We calculated the band gaps of 7 crystals of space group P4/mmm that contain bromine with HSE06@PBE in GPAW. The table reports the results. A separate relaxation with PBE supplied the crystal structures. The column of mean atomic masses is taken from the formulas rather than computed.

| crystal | mean atomic mass (u) | band gap (eV) |
|---|---|---|
| CsRbBrCl | 83.4 | 5.5 |
| Cs2BrF | 91.2 | 5.5 |
| Cs2HBr | 86.7 | 3.8 |
| SrLi4Se2Br2 | 48.1 | 3.7 |
| Cs2BaPbBr6 | 109.0 | 3.1 |
| Tl2BrCl | 131.0 | 2.7 |
| CsSnBrCl2 | 80.5 | 1.1 |

The band gap and the mean atomic mass show no clear relation in this table.